# Results for point defects in crystals that contain aluminium: maximum gap near the Fermi level and maximum atomic spin moment

I ran LDA calculations in GPAW for 8 point defects in crystals that contain aluminium, and the table gives their maximum gap near the Fermi level and maximum atomic spin moment. The geometries come from a prior relaxation carried out with PBEsol.

```
crystal	crystal structure	defect	max. gap near the Fermi level (eV)	max. spin moment of an atom (μB)
Al2Ga3InN6	P3m1	Mn-doped, cell of 36 atoms	0.313	3.35
LiAlO2	P4_12_12	Co-doped, cell of 32 atoms	1.640	2.79
Al2Ga4As5P	P3m1	Ti-doped, cell of 36 atoms	0.493	0.59
Al2O3	C2/m	5.56% N	3.130	0.28
GaAl3N4	C222	Ga vacancy, −2.4% biaxial strain in the (110) plane, cell of 31 atoms	2.116	0.24
ScAl2GaO6	R3	Ge-doped, cell of 40 atoms	2.883	0.23
AlPO4	I-4	Pb-doped, −1% biaxial strain in the (001) plane, cell of 48 atoms	3.909	0.20
AlGaO3	R-3	Hg-doped, cell of 40 atoms	2.891	0.18
```

The largest maximum atomic spin moment in the table belongs to Mn-doped Al2Ga3InN6 (3.35 μB), the smallest to Hg-doped AlGaO3 (0.18 μB). The maximum gap near the Fermi level and the maximum atomic spin moment tend to move in opposite directions in this set. The tendency does not hold for Al2O3 with 5.56% N and Ge-doped ScAl2GaO6. With 3.130 eV against 2.883 eV, Al2O3 with 5.56% N has the larger maximum gap near the Fermi level, but its maximum atomic spin moment, 0.28 μB, is larger than that of Ge-doped ScAl2GaO6, 0.23 μB.